The table lists the formation energy and density of 7 crystals that contain boron, calculated with PET-OMAD-S+D3(BJ) in UPET 0.3.1.

| crystal | formation energy (eV/atom) | density (g/cm³) |
|---|---|---|
| AlB5N6 (P-6m2) | -0.81 | 2.258 |
| AlGaB2P4 (P-42m) | -0.23 | 3.312 |
| AlBN2 (Pmc2_1) | -1.25 | 3.445 |
| AlGa3B4As4N4 (P-6m2) | 0.10 | 4.390 |
| B5SbAs2P2 (I-4m2) | -0.06 | 4.877 |
| AlB3Sb2As2 (Cmm2) | 0.30 | 5.337 |
| B3SbAs2 (P3m1) | 0.15 | 5.755 |

- As a tendency, the density increases with the formation energy.
- AlB5N6 has a higher formation energy than AlBN2, -0.81 eV/atom against -1.25 eV/atom. Its density is nevertheless lower, 2.258 g/cm³ against 3.445 g/cm³.
- The highest density in the table belongs to B3SbAs2, at 5.755 g/cm³, and the lowest to AlB5N6, at 2.258 g/cm³.
- Crystals that contain arsenic, 4 in number, have a mean density of 5.090 g/cm³, while the rest average 3.005 g/cm³.